## Computed electron affinity, minimum direct gap and ionisation energy of sheets that contain germanium

All 8 sheets that contain germanium in the table were run through SIESTA 5.4.2 with LDA to obtain their electron affinity, minimum direct gap and ionisation energy. No relaxation was part of these runs. The structures had already been relaxed with PBE+D3(BJ).

```
crystal            form  electron affinity (eV)  minimum direct gap (eV)  ionisation energy (eV)
GeSn2Se6       2 layers                     5.8                     0.49                     6.1
GeSn3Se7S      2 layers                     5.8                     0.39                     6.1
GeSnSe4    single layer                     5.8                     0.38                     6.0
SiGe5P6    single layer                     4.2                     1.79                     5.8
SiGe2P3        2 layers                     4.3                     0.93                     5.1
GaGeTe     single layer                     4.3                     0.91                     5.1
GeP            2 layers                     4.3                     0.98                     4.9
GePbAs2        2 layers                     4.7                     0.38                     4.8
```

As a rule, though with exceptions, the minimum direct gap is smaller in crystals whose electron affinity is larger. Compared with GePbAs2, GeSn2Se6 has a larger electron affinity, 5.8 eV against 4.7 eV, and nevertheless a larger minimum direct gap, 0.49 eV against 0.38 eV.